The table lists the bulk modulus, volume per atom and Young's modulus of 6 crystals of three elements, calculated with PBE in VASP.

| crystal | structure | bulk modulus (GPa) | volume per atom (Å³) | Young's modulus (GPa) |
|---|---|---|---|---|
| BaCa3S | Pm-3m | 22.65 | 39.09 | 22.61 |
| Mg2PCl | P3m1 | 48.76 | 22.02 | 40.05 |
| Li2AgBi | Cmcm | 29.62 | 21.81 | 42.43 |
| Ga3BAs4 | P-43m | 72.49 | 20.98 | 120.82 |
| RuBiO3 | R3c | 143.57 | 12.35 | 140.52 |
| Ta2OsW | Heusler | 273.22 | 16.55 | 343.00 |

BaCa3S has the largest volume per atom in the table (39.09 Å³), RuBiO3 the smallest volume per atom (12.35 Å³). A larger volume per atom tends to go with a lower Young's modulus. Against this, Ta2OsW has a larger volume per atom than RuBiO3 (16.55 Å³ against 12.35 Å³) but a higher Young's modulus (343.00 GPa against 140.52 GPa).